For 7 crystals with the Heusler structure that contain indium, the density and lattice parameter a were computed with SCAN in VASP 6.6.1. The table shows them. The mean atomic mass in the table is not a calculated result. It follows from the formula.

| crystal | density (g/cm³) | a (Å) | mean atomic mass (u) |
|---|---|---|---|
| InNi2Sb | 9.4 | 6.30 | 88.49 |
| ZrInNi2 | 8.8 | 6.24 | 80.86 |
| Li2LaIn | 5.0 | 7.09 | 66.90 |
| LiIn2Pt | 10.6 | 6.47 | 107.92 |
| LaInAg2 | 8.4 | 7.17 | 117.37 |
| Li2GdIn | 5.9 | 6.84 | 71.49 |
| Li2NdIn | 5.3 | 6.98 | 68.23 |

Crystals with a higher mean atomic mass mostly have a higher density as well, though not without exceptions. Not every pair follows the tendency. LaInAg2 has a higher mean atomic mass than InNi2Sb (117.37 u against 88.49 u), yet its density of 8.4 g/cm³ is lower than the 9.4 g/cm³ of InNi2Sb.

LaInAg2 is less dense than InNi2Sb because its volume per atom is larger, 23.07 Å³ against 15.66 Å³. This holds although its atoms are heavier, as density is mean atomic mass over volume per atom. The density ranges from 5.0 g/cm³ for Li2LaIn to 10.6 g/cm³ for LiIn2Pt.